Table: density and volume per atom of crystals that contain tellurium

The 17 crystals that contain tellurium in the following table were each treated with LDA in SIESTA, and the table shows the calculated density and volume per atom. Not all of these crystals are necessarily obtainable in practice. Some exist only on paper, and calculations like these cannot settle the question.

```
crystal      structure  density (g/cm³)  volume per atom (Å³)
Nb3Cu2TeS6        Amm2              5.6                 17.83
Re2TeS3           Imm2              9.0                 18.34
W2TeS3            Imm2              8.5                 19.21
Pd3TeSe5          P3m1              7.8                 19.97
HfSiTe          P4/nmm              9.1                 20.30
Mg2TeSe          P-6m2              4.6                 22.84
Ge2Sn2TeSe3         Pm              6.2                 25.09
Sb4Te2SeS3          Pm              5.8                 26.34
Cd5Te2SeS2         R3m              5.8                 27.65
HfTe2             C2/m              8.6                 27.89
In8TeSe4S3        P3m1              5.4                 28.15
Sn2TeSe         P4/mmm              6.4                 28.70
Zn2Cd2Te3Se        R3m              5.8                 29.22
Bi4Te3Se3         R-3m              8.0                 30.32
Sb4Te5Se          C2/m              6.5                 30.67
Hg2TeSe            R3m              8.1                 31.00
GeBi2Te4           R3m              7.6                 31.30
```

The highest density here is that of HfSiTe, 9.1 g/cm³, and the lowest is found for Mg2TeSe, 4.6 g/cm³. In this table there is no clear relation between the density and the volume per atom. Density equals mean atomic mass over volume per atom. If the mass is given in u and the volume in Å³, the factor 1.6605 converts the result to g/cm³. Of the crystals in the table, 11 contain selenium. Their mean density is 6.4 g/cm³, whereas that of the rest is 8.1 g/cm³. The density hardly distinguishes W2TeS3 from HfTe2, with 8.5 g/cm³ against 8.6 g/cm³. The volume per atom, by contrast, is 19.21 Å³ for W2TeS3 and 27.89 Å³ for HfTe2.